Films with (0001) faces: mean nearest-neighbour distance and density of states near the Fermi level

Listed below are 9 films with (0001) faces with their mean nearest-neighbour distance and density of states near the Fermi level. These are calculated values, obtained with PBE in VASP 6.6.1.

```
crystal      crystal structure                     film  mean nearest-neighbour distance (Å)  DOS within 0.2 eV of the Fermi level (states/eV per atom)
LuSc(0001)                   –  11 Å, Sc at the surface                                 3.24                                                      2.890
NiRe3(0001)           P6_3/mmc                    4.4 Å                                 2.54                                                      1.391
Zr(0001)                   hcp                   12.8 Å                                 3.09                                                      1.286
Ru(0001)                   hcp                   12.9 Å                                 2.61                                                      1.038
Nb2Mn(0001)                  –  11 Å, Nb at the surface                                 2.64                                                      1.036
In(0001)              P6_3/mmc                   13.8 Å                                 3.36                                                      0.586
Mg(0001)                  R-3m                   13.1 Å                                 3.18                                                      0.435
Cu(0001)                   hcp                   19.1 Å                                 2.56                                                      0.344
Ag(0001)                  R-3m                   14.6 Å                                 2.91                                                      0.302
```

The mean nearest-neighbour distance does not follow the density of states near the Fermi level in any clear way here. The density of states near the Fermi level ranges from 0.302 states/eV per atom for Ag(0001) to 2.890 states/eV per atom for LuSc(0001).